Table lists 14 point defects in crystals that contain oxygen with defect formation energy and maximum shift of a host atom, calculated with PET-MAD-S 1.6 in UPET.

```
crystal,crystal structure,defect,defect formation energy (eV),max. shift of a host atom (Å)
Ba2TiNbO6,P4/mmm,"Ti vacancy, cell of 39 atoms",4.9,0.30
InCu7O4,C2/m,"In-on-Cu antisite (site 3 of 4), cell of 24 atoms",0.2,0.48
MgZnO2,P3m1,"Zn-on-Mg antisite (site 2 of 2), cell of 32 atoms",2.4,0.02
Mg2Zn2CdO5,R3m,"H interstitial, cell of 31 atoms",0.2,0.33
MoO3,P2_1/c,"O vacancy (site 2 of 6), cell of 31 atoms",0.6,0.47
CuBiTeO,P4/nmm,"Bi vacancy, cell of 31 atoms",0.2,0.22
AlGa3O6,R3,"Ga-on-Al antisite, cell of 40 atoms",3.1,0.06
La2BiO2,I4/mmm,"La vacancy, cell of 24 atoms",6.3,0.67
KSrNbPO6,F-43m,"Sr vacancy, cell of 39 atoms",1.9,0.15
Zr10Al6O,P-31m,"Al interstitial, cell of 35 atoms",1.2,0.25
TiIrO4,Cmmm,"Ti-on-Ir antisite, cell of 24 atoms",-7.3,0.06
CsOs2O6,Fd-3m,"Os vacancy, cell of 35 atoms",4.2,0.23
BaNbO3,cubic perovskite,"Ba vacancy, cell of 39 atoms",2.9,0.05
ZnBe3SeO3,Pm,"Zn interstitial, cell of 33 atoms",2.0,2.16
```

Checked maximum shift of a host atom against defect formation energy: no clear connection in these data. The La vacancy in La2BiO2 has the highest defect formation energy in the table, 6.3 eV. The Ti-on-Ir antisite in TiIrO4 has the lowest, -7.3 eV. The defects considered carry no charge, and their energies assume atoms exchanged with the pure elements.